# Calculated values of change in volume per atom, density of states near the Fermi level and distance to the site's neighbours for point defects in crystals that contain tin

Listed below are the change in volume per atom, density of states near the Fermi level and distance to the site's neighbours of 6 point defects in crystals that contain tin, as calculated with PBEsol in the unnamed plane-wave code.

```
crystal    crystal structure                      defect  change in volume (%)  DOS within 0.4 eV of the Fermi level (states/eV per atom)  mean distance to neighbours (Å)
Si4Ge5Sn                 R3m  Ga-doped, cell of 40 atoms                 0.150                                                        0.1                            2.423
Si3Ge3SnC               Pmm2   N-doped, cell of 32 atoms                 0.749                                                        0.2                            2.144
Sn                   diamond                    6.25% Al                -2.453                                                        0.2                            2.683
SiGe2Sn                 P3m1  Sb-doped, cell of 32 atoms                 2.285                                                        0.2                            2.666
Au5Sn                    R32  Cu-doped, cell of 24 atoms                -1.126                                                        0.3                            2.876
Ge2Sn3                    Cm                      25% Si                -1.254                                                        0.4                            2.900
```

In most cases, the change in volume per atom is smaller where the distance to the site's neighbours is larger. One deviation is seen for Sb-doped SiGe2Sn compared with Ga-doped Si4Ge5Sn: the distance to the site's neighbours is larger for Sb-doped SiGe2Sn (2.666 Å) than for Ga-doped Si4Ge5Sn (2.423 Å), whereas the change in volume per atom of Sb-doped SiGe2Sn (2.285 %) is larger than that of Ga-doped Si4Ge5Sn (0.150 %). The crystals Sn with 6.25% Al and Sb-doped SiGe2Sn have nearly the same distance to the site's neighbours (2.683 Å and 2.666 Å) but clearly different changes in volume per atom (-2.453 % and 2.285 %). A mean change in volume per atom of 1.061 % is obtained for the 3 crystals that contain silicon, and one of -1.611 % for the rest. Values of the change in volume per atom range from -2.453 % for Sn with 6.25% Al to 2.285 % for Sb-doped SiGe2Sn.